For 12 crystals of two elements we compute the formation energy and mean nearest-neighbour distance with SevenNet-l3i5 in SevenNet. The table gives the values. We compute the mean atomic mass from the formula rather than from the simulations.

```
crystal             mean atomic mass (u)  formation energy (eV/atom)  mean nearest-neighbour distance (Å)
V3Ge (Pm-3n)                        56.4                       −0.34                               2.4534
MoN (NiAs type)                     55.0                       −0.43                               2.1870
AlRu (CsCl type)                    64.0                       −0.69                               2.6026
MgAu (CsCl type)                   110.6                       −0.62                               2.8652
Ti3Ag5 (Amm2)                       85.4                        0.07                               2.8505
FeSi (NiAs type)                    42.0                       −0.41                               2.3528
Pd3Ir (Cu3Au type)                 127.9                        0.17                               2.7805
PtGe (P2_13)                       133.9                       −0.35                               2.6039
TiPd3 (Cu3Au type)                  91.8                       −0.64                               2.7784
HfH2 (fluorite)                     60.2                       −0.46                               2.0482
SiGe7 (Amm2)                        67.1                        0.00                               2.4509
SiC (P4_2/mnm)                      20.0                       −0.22                               1.8738
```

The mean nearest-neighbour distance spans from 1.8738 Å for SiC to 2.8652 Å for MgAu. In most cases a larger mean nearest-neighbour distance comes with a higher mean atomic mass. A comparison of Ti3Ag5 and PtGe runs against this tendency. Ti3Ag5 has the larger mean nearest-neighbour distance of the two (2.8505 Å against 2.6039 Å), while its mean atomic mass (85.4 u) is lower than that of PtGe (133.9 u). The mean nearest-neighbour distance barely separates AlRu (2.6026 Å) from PtGe (2.6039 Å), while the mean atomic mass does: 64.0 u against 133.9 u.